The table lists the density and mean nearest-neighbour distance of 6 crystals of space group Pmm2, calculated with PBEsol in Quantum ESPRESSO. The mean atomic mass is fixed by the formula and is not an output of the calculations.

| crystal | mean atomic mass (u) | density (g/cm³) | mean nearest-neighbour distance (Å) |
|---|---|---|---|
| KNaAgI3 | 92 | 4.011 | 3.0246 |
| Hg4Te2SeS | 146 | 7.865 | 2.6587 |
| Co3Ir | 92 | 13.376 | 2.4899 |
| ZrTi2NiSi4 | 45 | 5.112 | 2.4843 |
| AlGaIn2As3P | 73 | 4.904 | 2.4699 |
| Ni8SiGe3 | 60 | 8.830 | 2.3370 |

There is a general tendency for the mean atomic mass to increase with the mean nearest-neighbour distance. KNaAgI3 and Hg4Te2SeS go against this: KNaAgI3 has the larger mean nearest-neighbour distance (3.0246 Å against 2.6587 Å), yet its mean atomic mass is lower (92 u against 146 u). KNaAgI3 has the largest mean nearest-neighbour distance in the table (3.0246 Å) and Ni8SiGe3 the smallest (2.3370 Å). Compare Co3Ir and ZrTi2NiSi4: the mean nearest-neighbour distance is 2.4899 Å and 2.4843 Å, practically the same, but the mean atomic mass is 92 u and 45 u.